The table lists the formation energy, density of states near the Fermi level and lattice parameter a of 9 crystals of space group Pmm2 that contain nitrogen, which I calculated with HSE06 in the unnamed plane-wave code.

```
crystal    formation energy (eV/atom)  DOS within 0.2 eV of the Fermi level (states/eV per atom)  a (Å)
ZrHfTi2N4                      −1.704                                                      0.197   3.05
HfTi2VN4                       −1.523                                                      0.396   2.94
TiTa2NbN4                      −1.324                                                      0.366   2.92
AlGa3Bi3N                       0.123                                                      0.365   3.37
Ta2NbRuN4                      −0.732                                                      0.224   2.94
HfTi2TaN4                      −1.570                                                      0.340   2.99
Ta2NbVN4                       −1.256                                                      0.032   2.89
HfTi2MoN4                      −1.369                                                      0.247   2.95
HfTa2NbN4                      −1.281                                                      0.352   2.96
```

The largest lattice parameter a I found is that of AlGa3Bi3N (3.37 Å). The smallest lattice parameter a is that of Ta2NbVN4 (2.89 Å). I find no clear link between the lattice parameter a and the formation energy in this set. Split by whether they contain tantalum, the crystals give mean lattice parameters a of 2.94 Å (the 5 that do) and 3.08 Å (the rest).

These calculations do not show whether all of these crystals can be made, and some of them exist only on paper.